## Elastic constant C11, transverse speed of sound, elastic constant C44 and longitudinal speed of sound across a set of crystals that contain hydrogen

Below are the elastic constant C11, transverse speed of sound, elastic constant C44 and longitudinal speed of sound of 6 crystals that contain hydrogen. All values were calculated with PBE+D3(BJ) using VASP 6.6.1.

| crystal | C11 (GPa) | transverse speed of sound (km/s) | C44 (GPa) | longitudinal speed of sound (km/s) |
|---|---|---|---|---|
| CsH (CsCl type) | 43.5 | 1.6 | 5.5 | 2.572 |
| SrH2 (fluorite) | 71.9 | 2.9 | 25.5 | 4.853 |
| CaH2 (fluorite) | 97.7 | 4.3 | 31.1 | 7.103 |
| LaH2 (fluorite) | 91.5 | 2.5 | 48.2 | 4.541 |
| CaMgHN (I4_1md) | 184.1 | 4.8 | 55.9 | 7.721 |
| LuH2 (fluorite) | 157.1 | 2.6 | 81.7 | 4.369 |

Where the elastic constant C44 is higher, the elastic constant C11 is usually higher too. The trend does not hold for LaH2 compared with CaH2. With 48.2 GPa against 31.1 GPa, LaH2 has the higher elastic constant C44, but its elastic constant C11 of 91.5 GPa is lower than that of CaH2, which is 97.7 GPa. Of the crystals in the table, CaMgHN has the highest elastic constant C11, at 184.1 GPa, and CsH the lowest, at 43.5 GPa.